Outward shift of the neighbours, maximum shift of a host atom and maximum gap near the Fermi level in point defects in crystals that contain selenium, computed values

Here you find calculated outward shift of the neighbours, maximum shift of a host atom and maximum gap near the Fermi level for 12 point defects in crystals that contain selenium. The method is PBE+D3(BJ), and the program is GPAW 26.7.0.

```
crystal,crystal structure,defect,mean outward shift of neighbours (Å),max. shift of a host atom (Å),max. gap near the Fermi level (eV)
GaSe,P-6m2,"Ga vacancy (site 1 of 2), cell of 31 atoms",-0.6,1.19,0.29
HfSeS,P3m1,"Hf vacancy (site 1 of 4), cell of 35 atoms",-0.2,0.95,0.20
SnSeS,P3m1,"S vacancy, cell of 26 atoms",0.1,0.79,0.30
Ga8Se7S,P3m1,"Se vacancy (site 3 of 7), cell of 47 atoms",-0.4,0.39,0.45
Ga2In2Se3S,P3m1,"Se vacancy (site 2 of 3), cell of 31 atoms",-0.1,0.37,0.35
Ga4TeSe2S,P3m1,"Te vacancy, cell of 31 atoms",-0.3,0.35,0.32
Ga3InSe4,P3m1,"Se vacancy (site 4 of 4), cell of 31 atoms",-0.2,0.18,0.37
ZrSe2,CdI2 type,"Se-on-Zr antisite, +0.75% biaxial strain in the (0001) plane, cell of 27 atoms",0.0,0.06,0.25
Ga4SeS3,Imm2,"S-on-Se antisite, cell of 32 atoms",0.0,0.03,1.36
ZrSeS,P3m1,"S-on-Se antisite, cell of 27 atoms",0.0,0.02,0.46
Mo2Se3S,P3m1,"S-on-Se antisite (site 1 of 3), cell of 24 atoms",0.0,0.02,0.70
W3MoSe2S6,P3m1,"Mo-on-W antisite (site 1 of 3), cell of 36 atoms",0.0,0.01,0.70
```

The maximum gap near the Fermi level spans from 0.20 eV for the Hf vacancy in HfSeS to 1.36 eV for the S-on-Se antisite in Ga4SeS3. Crystals with a larger maximum gap near the Fermi level tend to have a smaller maximum shift of a host atom. Take the Se vacancy in Ga8Se7S and the Se-on-Zr antisite in ZrSe2. The maximum gap near the Fermi level of the Se vacancy in Ga8Se7S is larger (0.45 eV vs. 0.25 eV), but its maximum shift of a host atom is larger (0.39 Å vs. 0.06 Å). This goes against the trend.